For each of 12 crystals that contain phosphorus, bulk modulus, Poisson's ratio and elastic constant C11 are given. These were obtained with PET-OMat-S, run in UPET.

```
crystal              bulk modulus (GPa)  Poisson's ratio  C11 (GPa)
RbTiPBr2 (P-6m2)                  35.01           0.3706         47
NaLaPI (P4/mmm)                   39.33           0.2511         94
Al2In5Sb2P5 (R3m)                 54.10           0.2802         94
Ga3As2P (P3m1)                    63.77           0.2358        125
Al4SbAsP2 (R3m)                   65.67           0.2673        116
Ga2InP3 (I-4m2)                   69.45           0.2561        129
Al3Ga2As2P3 (R3m)                 72.53           0.2467        139
Al2AsP (R3m)                      73.75           0.2571        138
AlB3As2P2 (R3m)                  107.23           0.2491        186
Nb2V2Si4As3P (I4mm)              154.87           0.2226        334
Zr2PC (P-3m1)                    160.93           0.2790        277
CrWP2 (P3m1)                     198.47           0.2329        287
```

Of all entries, CrWP2 has the highest bulk modulus (198.47 GPa) and RbTiPBr2 the lowest (35.01 GPa). Where the bulk modulus is higher, the elastic constant C11 is usually higher as well. The trend is not followed by Al4SbAsP2 and Ga3As2P. The bulk modulus of Al4SbAsP2 is higher (65.67 GPa, against 63.77 GPa for Ga3As2P), while the elastic constant C11 of Al4SbAsP2, at 116 GPa, is lower than the 125 GPa of Ga3As2P.